Computed volume per atom and density of states near the Fermi level for crystals of two elements

Using LDA as implemented in GPAW 26.7.0, we computed the volume per atom and density of states near the Fermi level of 16 crystals of two elements. The table below summarizes these values.

```
crystal,structure,volume per atom (Å³),DOS within 0.2 eV of the Fermi level (states/eV per atom)
SrSi2,I4_1/amd,21.6,0.268
TaGe2,I4/mmm,15.5,0.270
LiAu3,Cu3Au type,15.6,0.305
NiSi,P2_13,10.9,0.318
PdGe2,fluorite,17.4,0.377
ScAl2,P6/mmm,17.4,0.383
Pd3Te,Fm-3m,15.9,0.430
TiH2,I4/mmm,6.8,0.440
TaS2,CdI2 type,17.9,0.459
ZrAs,rock salt,19.3,0.482
AlRu,NiAs type,13.5,0.695
AuF,rock salt,14.5,0.791
WN,zinc blende,12.0,0.873
VO,rock salt,8.6,1.079
YHg,CsCl type,23.9,1.091
AuRh3,Cu3Au type,14.2,1.999
```

The volume per atom does not follow the density of states near the Fermi level in any evident way across this set. For the 3 crystals that contain gold, the mean density of states near the Fermi level comes to 1.032 states/eV per atom, against 0.551 states/eV per atom for all others. With an almost equal density of states near the Fermi level, 1.079 states/eV per atom for VO and 1.091 states/eV per atom for YHg, the two crystals still differ clearly in their volume per atom: 8.6 Å³ against 23.9 Å³. Of all the entries, AuRh3 reaches the highest density of states near the Fermi level, 1.999 states/eV per atom, whereas SrSi2 shows the lowest, 0.268 states/eV per atom.